# Crystals of space group P4/nmm: band gaps

For 13 crystals of space group P4/nmm I computed the band gaps using HSE06 as implemented in VASP 6.6.1. The values are collected below. Before these calculations I relaxed the structures with PBE+D3(BJ). The column with mean atomic mass is taken from the formula, not from any calculation.

```
crystal,mean atomic mass (u),band gap (eV)
MgO,20.2,3.209
ZrSiS,50.5,0.000
ZnCdSn2O4,59.9,1.577
CdO,64.2,0.000
ZrSiSe,66.1,0.000
SbBrO,72.6,2.303
BaO,76.7,4.881
SrIF,77.8,5.468
HfSiS,79.5,0.000
GdBrO,84.4,5.431
CuI,95.2,2.818
CdSe,95.7,1.574
AgI,117.4,2.260
```

In this set the band gap does not follow the mean atomic mass in any clear way. I get a mean band gap of 0.000 eV for the 3 crystals that contain silicon and 2.952 eV for the remaining ones.